## Results for crystals of two elements: maximum atomic spin moment and density of states near the Fermi level

Calculated quantities: maximum atomic spin moment and density of states near the Fermi level. Set: 7 crystals of two elements. Method: mBEEF. Program: VASP. The geometries are those obtained from an earlier relaxation with PBEsol.

| crystal | max. spin moment of an atom (μB) | DOS within 0.2 eV of the Fermi level (states/eV per atom) |
|---|---|---|
| MnPt5 (Cmmm) | 4.1 | 0.830 |
| Co3Mo (P6_3/mmc) | 0.7 | 0.677 |
| Fe3Sn (P6_3/mmc) | 2.5 | 0.550 |
| FeNi (P4/mmm) | 2.8 | 0.590 |
| MnAl (P4/mmm) | 2.6 | 0.488 |
| Al2Ru5 (R-3m) | 1.4 | 0.675 |
| MnPd5 (Cmmm) | 4.2 | 0.676 |

In this set of crystals, maximum atomic spin moment shows no clear dependence on density of states near the Fermi level. The density of states near the Fermi level is almost equal for Al2Ru5 (0.675 states/eV per atom) and MnPd5 (0.676 states/eV per atom). The maximum atomic spin moment, however, differs clearly: 1.4 μB against 4.2 μB.